### Computed electron affinity and band gap for films that contain nitrogen

The following table gives the electron affinity and band gap of 13 films that contain nitrogen, as calculated with LAK in VASP. Before these calculations, the structures were relaxed with PBEsol.

```json
[
  {"crystal": "AlN(110)", "crystal structure": "rock salt", "film": "10.0 Å", "electron affinity (eV)": 3.155, "band gap (eV)": 1.534},
  {"crystal": "ScAlN2(010)", "crystal structure": "C2/m", "film": "4.5 Å", "electron affinity (eV)": 3.242, "band gap (eV)": 0.685},
  {"crystal": "InN(11-20)", "crystal structure": "wurtzite", "film": "8.8 Å", "electron affinity (eV)": 4.828, "band gap (eV)": 0.722},
  {"crystal": "YAl2N3(110)", "crystal structure": "Cmc2_1", "film": "15.0 Å", "electron affinity (eV)": 1.581, "band gap (eV)": 2.351},
  {"crystal": "Si2N2O(110)", "crystal structure": "–", "film": "9 Å, N at the surface", "electron affinity (eV)": 2.673, "band gap (eV)": 4.305},
  {"crystal": "Ba3GaN3(0001)", "crystal structure": "P6_3/m", "film": "5.7 Å", "electron affinity (eV)": 1.894, "band gap (eV)": 0.899},
  {"crystal": "AlB2N3(110)", "crystal structure": "–", "film": "8 Å, Al at the surface", "electron affinity (eV)": 2.525, "band gap (eV)": 0.330},
  {"crystal": "ZnGeN2(010)", "crystal structure": "Pna2_1", "film": "9.6 Å", "electron affinity (eV)": 4.095, "band gap (eV)": 2.144},
  {"crystal": "BN(110)", "crystal structure": "–", "film": "8 Å, B at the surface", "electron affinity (eV)": 3.532, "band gap (eV)": 3.316},
  {"crystal": "NbN(110)", "crystal structure": "I4_1md", "film": "7.1 Å", "electron affinity (eV)": 2.590, "band gap (eV)": 0.167},
  {"crystal": "Ca2HN(11-20)", "crystal structure": "P-3m1", "film": "10.4 Å", "electron affinity (eV)": 1.891, "band gap (eV)": 0.850},
  {"crystal": "YSc4N5(110)", "crystal structure": "I4/m", "film": "10.2 Å", "electron affinity (eV)": 3.106, "band gap (eV)": 1.051},
  {"crystal": "AlBN2(11-20)", "crystal structure": "P3m1", "film": "4.3 Å", "electron affinity (eV)": 2.762, "band gap (eV)": 2.387}
]
```

The values in the table gave no indication that the electron affinity depended on the band gap in a systematic way. Of the crystals in the table, InN(11-20) had the largest electron affinity, at 4.828 eV, and YAl2N3(110) the smallest, at 1.581 eV.